# Results: minimum direct gap and effective electron mass of crystals that contain titanium

For 10 crystals that contain titanium, the minimum direct gap and effective electron mass were computed with PBE using CP2K, and the results are collected in the following table. These calculations start from structures relaxed with a different method, PBEsol. No calculation is involved in the mean atomic mass, which is determined by the formula.

| crystal | structure | minimum direct gap (eV) | mean atomic mass (u) | electron mass (mₑ) |
|---|---|---|---|---|
| HfTiSi2O8 | I-4m2 | 2.71 | 34.21 | 3.3 |
| Ba3Ti2SnO9 | Pmm2 | 2.69 | 51.36 | 1.5 |
| TiO2 | Pbca | 2.31 | 26.62 | 1.5 |
| KScTi2O6 | I-42m | 2.04 | 27.58 | 1.3 |
| BaSrHfTiO6 | I-4 | 2.53 | 54.73 | 0.7 |
| Ca2TiSnO6 | P4/mmm | 2.49 | 34.27 | 0.7 |
| BaSrTiO4 | I4mm | 2.11 | 48.12 | 0.6 |
| TiGeO4 | P-4m2 | 2.03 | 30.75 | 0.4 |
| TiSnPb2O6 | I4/m | 2.20 | 67.70 | 0.4 |
| Mg2HfTiO6 | Fm-3m | 1.23 | 37.10 | 0.3 |

Of the crystals listed, HfTiSi2O8 has the largest minimum direct gap, 2.71 eV, and Mg2HfTiO6 has the smallest minimum direct gap, 1.23 eV. A broad positive relation between effective electron mass and minimum direct gap is observed: a larger effective electron mass mostly goes with a larger minimum direct gap. A counterexample is TiO2, whose effective electron mass (1.5 mₑ) is larger than that of BaSrHfTiO6 (0.7 mₑ) but whose minimum direct gap (2.31 eV) is smaller than the value for BaSrHfTiO6 (2.53 eV). KScTi2O6 and TiSnPb2O6 likewise depart from the tendency. The effective electron mass of KScTi2O6 is larger (1.3 mₑ versus 0.4 mₑ), but its minimum direct gap of 2.04 eV is smaller than the 2.20 eV obtained for TiSnPb2O6.